**Calculated band gap, mean nearest-neighbour distance, ionisation energy and electron affinity for sheets that contain scandium**

The table covers 12 sheets that contain scandium. Its columns give the band gap, mean nearest-neighbour distance, ionisation energy and electron affinity, computed with PBEsol in VASP.

| crystal | band gap (eV) | mean nearest-neighbour distance (Å) | ionisation energy (eV) | electron affinity (eV) |
|---|---|---|---|---|
| Sc2SnTe4 | 0.45 | 2.93 | 5.042 | 4.590 |
| NaScI4 | 1.52 | 2.90 | 6.091 | 4.568 |
| ScSbI6 | 2.21 | 2.88 | 6.100 | 3.890 |
| Sc2Te3 | 0.39 | 2.85 | 5.208 | 4.821 |
| ScSb3Te3Se3 | 0.68 | 2.79 | 5.190 | 4.514 |
| Sc2Ge2S5 | 0.86 | 2.57 | 5.935 | 5.077 |
| Sc2SeS2 | 1.30 | 2.56 | 6.455 | 5.157 |
| Sc2CdSe4 | 1.26 | 2.55 | 5.440 | 4.181 |
| MgSc2Se4 | 1.44 | 2.54 | 5.620 | 4.178 |
| Sc2ZnSe4 | 0.99 | 2.53 | 5.385 | 4.393 |
| ScCl3 | 3.91 | 2.48 | 8.128 | 4.221 |
| ScTeCl | 2.01 | 2.44 | 6.968 | 4.963 |

The ionisation energy ranges from 5.042 eV for Sc2SnTe4 to 8.128 eV for ScCl3. Crystals with a higher ionisation energy tend to have a larger band gap as well. The rule is not strict. Sc2Ge2S5 and Sc2CdSe4 break the pattern. With 5.935 eV against 5.440 eV, Sc2Ge2S5 has the higher ionisation energy. Its band gap of 0.86 eV is smaller than the 1.26 eV of Sc2CdSe4. The same happens with Sc2SeS2 and NaScI4. Of the two, Sc2SeS2 has the higher ionisation energy: 6.455 eV as against 6.091 eV. But the band gap of Sc2SeS2 is smaller than that of NaScI4, at 1.30 eV as against 1.52 eV.